The following table covers 9 crystals of space group I-4. Their elastic constant C13 and bulk modulus are not measured values but results of PET-OMat-S calculations that I carried out with UPET.

```json
[
  {"crystal": "Ga2HgSe4", "C13 (GPa)": 24.97, "bulk modulus (GPa)": 31},
  {"crystal": "Na2BeSnS4", "C13 (GPa)": 29.66, "bulk modulus (GPa)": 35},
  {"crystal": "VZnCu2S4", "C13 (GPa)": 67.57, "bulk modulus (GPa)": 77},
  {"crystal": "AlGaCu2Te4", "C13 (GPa)": 39.29, "bulk modulus (GPa)": 49},
  {"crystal": "ZrSi5N8", "C13 (GPa)": 171.53, "bulk modulus (GPa)": 218},
  {"crystal": "ZnAg2SiSe4", "C13 (GPa)": 43.34, "bulk modulus (GPa)": 51},
  {"crystal": "BeSO4", "C13 (GPa)": 25.61, "bulk modulus (GPa)": 34},
  {"crystal": "Ca2WMoO8", "C13 (GPa)": 44.34, "bulk modulus (GPa)": 74},
  {"crystal": "GaCuHg2Te4", "C13 (GPa)": 31.80, "bulk modulus (GPa)": 40}
]
```

The order of the crystals by bulk modulus matches their order by elastic constant C13 without exception. Among these crystals, the bulk modulus reaches its maximum of 218 GPa for ZrSi5N8 and its minimum of 31 GPa for Ga2HgSe4.